Each row holds one of 14 point defects in crystals that contain indium. The columns give the distance to the site's neighbours and change in volume per atom, calculated with PET-OMat-S in UPET 0.3.1.

| crystal | crystal structure | defect | mean distance to neighbours (Å) | change in volume (%) |
|---|---|---|---|---|
| InN | wurtzite | 25% C | 2.233 | 1.91 |
| Ga2In3AsP4 | R3m | 25% Si | 2.560 | 1.87 |
| Ga3InN4 | R3m | 25% C | 2.130 | 1.54 |
| InCuPI | I2_12_12_1 | 12.5% Zn | 2.355 | 1.54 |
| ScGa2InSe6 | P-3m1 | As-doped, cell of 30 atoms | 2.453 | 1.35 |
| GaInP2 | R3m | Pb-doped, −1% biaxial strain in the (0001) plane, cell of 32 atoms | 2.626 | 0.65 |
| ScAl2InS6 | R3 | Ga-doped, cell of 40 atoms | 2.512 | 0.43 |
| GaInAg2Te4 | I-4 | Ti-doped, cell of 40 atoms | 2.667 | 0.20 |
| AlIn2As3 | P3m1 | Si-doped, cell of 48 atoms | 2.567 | −0.21 |
| InCuSe2 | I-42d | Cd-doped, cell of 32 atoms | 2.666 | −0.30 |
| InSb | wurtzite | Si-doped, cell of 36 atoms | 2.677 | −0.92 |
| InNi3Bi | P-6m2 | Ga-doped, cell of 30 atoms | 2.648 | −1.06 |
| Y2Sc5InN8 | Cmmm | 25% Zr | 2.235 | −1.43 |
| Zn3In2O6 | R3m | 16.7% Al | 1.925 | −1.88 |

The distance to the site's neighbours ranges from 1.925 Å for Zn3In2O6 with 16.7% Al to 2.677 Å for Si-doped InSb. These data show no clear dependence of the change in volume per atom on the distance to the site's neighbours.

The mean distance to the site's neighbours is 2.199 Å for the 3 crystals that contain nitrogen. It is 2.514 Å for the remaining crystals. Pb-doped GaInP2 and Ga-doped InNi3Bi agree closely in distance to the site's neighbours, with 2.626 Å and 2.648 Å. They differ clearly in change in volume per atom, with 0.65 % and −1.06 %.